# Calculated mean nearest-neighbour distance and elastic constant C11 of crystals of space group R-3m

For 7 crystals of space group R-3m, the mean nearest-neighbour distance and elastic constant C11 were calculated with PBE+D3(BJ), using SIESTA. The results are gathered in the table below. The mean atomic mass in the table is not a result of the calculations. It follows directly from the formula.

```
crystal	mean nearest-neighbour distance (Å)	C11 (GPa)	mean atomic mass (u)
InAgO2	2.13	157	63.67
RbLaCl4	2.93	42	61.03
CaPbF4	2.41	101	53.88
InCuO2	1.94	162	52.59
LiAgCl2	2.61	57	46.43
ZnGeN2	2.10	442	41.51
ZnSiN2	1.99	563	30.37
```

The elastic constant C11 and the mean nearest-neighbour distance tend to move in opposite directions: where the elastic constant C11 is higher, the mean nearest-neighbour distance is mostly smaller. The tendency is not without exceptions. Compare ZnGeN2 with InCuO2: the elastic constant C11 of ZnGeN2, 442 GPa, is higher than the 162 GPa of InCuO2, and yet the mean nearest-neighbour distance of ZnGeN2, 2.10 Å, is larger than that of InCuO2, 1.94 Å. Among the crystals in the table, ZnSiN2 has the highest elastic constant C11 (563 GPa), and RbLaCl4 has the lowest elastic constant C11 (42 GPa).